# Crystals of four elements: longitudinal speed of sound and Debye temperature

For 10 crystals of four elements, the longitudinal speed of sound and Debye temperature were calculated with SevenNet-l3i5 using SevenNet, and the results are given below.

| crystal | longitudinal speed of sound (km/s) | elastic Debye temperature (K) |
|---|---|---|
| MgZnCd2Te4 (P3m1) | 3.2 | 162.88 |
| Ti2Ta5SiC6 (R3m) | 6.0 | 468.35 |
| Al2Ga2GeO8 (Cm) | 7.5 | 622.08 |
| ScAlGa2N4 (Cm) | 7.7 | 633.36 |
| NiPd2RuSi4 (Pm) | 5.6 | 347.60 |
| TaNbAg2O6 (R-3) | 5.7 | 401.14 |
| FeCo6RuSi8 (R3) | 6.6 | 487.18 |
| Ba2ZrSnO6 (P4/mmm) | 6.4 | 499.42 |
| NiPd2Pt2Ge (Pmmm) | 3.9 | 180.04 |
| ZnCdTeSe (Pmm2) | 3.5 | 188.66 |

As a tendency, the longitudinal speed of sound increases with the Debye temperature, so crystals with a higher Debye temperature mostly show a higher longitudinal speed of sound. Ba2ZrSnO6 and FeCo6RuSi8 break the pattern. The Debye temperature is 499.42 K for Ba2ZrSnO6 and 487.18 K for FeCo6RuSi8, yet the longitudinal speed of sound of Ba2ZrSnO6, 6.4 km/s, is lower than the 6.6 km/s of FeCo6RuSi8. The highest Debye temperature belongs to ScAlGa2N4, at 633.36 K, while MgZnCd2Te4 has the lowest, at 162.88 K. On average, the Debye temperature is 507.55 K for the 3 crystals that contain oxygen and 352.58 K for the rest.